**Bulk modulus, formation energy, mean nearest-neighbour distance and density for a set of crystals of space group Amm2**

Calculations with MACE-MPA-0, carried out in MACE 0.3.16, provide the bulk modulus, formation energy, mean nearest-neighbour distance and density of the 6 crystals of space group Amm2 listed in the table below.

| crystal | bulk modulus (GPa) | formation energy (eV/atom) | mean nearest-neighbour distance (Å) | density (g/cm³) |
|---|---|---|---|---|
| CaMg5GeSnO2 | 66.84 | -1.201 | 2.3478 | 3.75 |
| ScZr2Ru3P3 | 220.80 | -1.138 | 2.5473 | 7.52 |
| MnFe3Ni2B6 | 218.12 | -0.328 | 1.9426 | 7.16 |
| GaIn3P4 | 69.35 | -0.260 | 2.4941 | 4.42 |
| MgSnSeC | 70.05 | 0.028 | 2.2851 | 4.65 |
| CoNi3Pd2 | 188.52 | 0.031 | 2.5159 | 9.86 |

The highest bulk modulus in the table belongs to ScZr2Ru3P3, at 220.80 GPa, while the lowest is that of CaMg5GeSnO2, at 66.84 GPa. A tendency can be observed for the density to be higher in crystals whose bulk modulus is higher, though not without exceptions. ScZr2Ru3P3 departs from this tendency: its bulk modulus is higher than that of CoNi3Pd2 (220.80 GPa against 188.52 GPa), yet its density is lower (7.52 g/cm³ against 9.86 g/cm³).